**Crystals that contain magnesium, calculated densities of states near the Fermi level**

The table lists the densities of states near the Fermi level of 8 crystals that contain magnesium, calculated with PW91 in GPAW. All structures were relaxed with PBEsol before these calculations. The mean atomic mass is derived from the formula of each crystal and is not a calculated quantity.

| crystal | structure | DOS within 0.2 eV of the Fermi level (states/eV per atom) | mean atomic mass (u) |
|---|---|---|---|
| MgZn2Ag | Heusler | 0.24 | 65.7 |
| Mg2SeSO2 | R3m | 0.23 | 31.9 |
| MgAuPt4 | P-6 | 0.64 | 166.9 |
| NaMgPt4 | P-6 | 0.48 | 137.9 |
| Mg3Pt3As4 | P-43m | 0.52 | 95.8 |
| MgCdPt4 | P-6 | 0.47 | 152.8 |
| Na4MgCd | I422 | 0.47 | 38.1 |
| MgScPtSi | P6_3mc | 0.29 | 73.1 |

In most cases, a higher density of states near the Fermi level goes with a higher mean atomic mass. Mg3Pt3As4 and MgCdPt4 run against this tendency: Mg3Pt3As4 has the higher density of states near the Fermi level (0.52 states/eV per atom against 0.47 states/eV per atom), yet its mean atomic mass is lower (95.8 u against 152.8 u).